# Table of band gaps for crystals of space group P31m

I used the unnamed code with r2SCAN to calculate the band gaps of 9 crystals of space group P31m, and the table lists the results. The crystal structures were relaxed beforehand with a different method, PBEsol. I obtained the mean atomic mass from the formula, not from the calculations.

```
crystal         mean atomic mass (u)  band gap (eV)
Al3Ga5InSb3As6                 75.51           0.51
Y3TiCd5Si6                     69.68           0.00
Y3Ti5CdSi6                     52.46           0.00
AlGa3In2N6                     45.82           1.65
Ga6PN5                         43.28           1.77
Mg3SiGe2P3N3                   31.77           1.79
Mg3Si2GeP3N3                   28.05           1.97
B6P5N                          19.48           0.98
B6PN5                          13.82           4.00
```

The table shows a general trend of smaller band gaps in crystals with higher mean atomic masses. Ga6PN5 does not fit this tendency: its mean atomic mass is higher than that of B6P5N (43.28 u against 19.48 u), yet its band gap is larger (1.77 eV against 0.98 eV). The mean band gap is 2.03 eV for the 6 crystals that contain nitrogen and 0.17 eV for the others.